# Density and maximum zone-centre phonon frequency without LO shift in crystals of space group P4/nmm that contain arsenic, calculated values

Each row gives one of 10 crystals of space group P4/nmm that contain arsenic, with the density and maximum zone-centre phonon frequency without LO shift calculated with PBEsol in GPAW.

```
crystal  density (g/cm³)  max. phonon at Γ, no LO shift (cm⁻¹)
NbSiAs              6.84                                   430
NaMgAs              2.97                                   309
BaHgAsF             7.88                                   238
YCuAsP              6.23                                   308
BaCdAsF             6.29                                   252
NaZnAs              4.54                                   227
WSiAs              10.42                                   455
LiBeAs              3.51                                   564
KMgAs               2.91                                   296
NaCaAs              2.58                                   237
```

- The density ranges from 2.58 g/cm³ for NaCaAs to 10.42 g/cm³ for WSiAs.
- The maximum zone-centre phonon frequency without LO shift does not follow the density in any clear way here.
- Crystals that contain sodium, 3 in number, average 3.36 g/cm³ in density. The remaining ones average 6.30 g/cm³.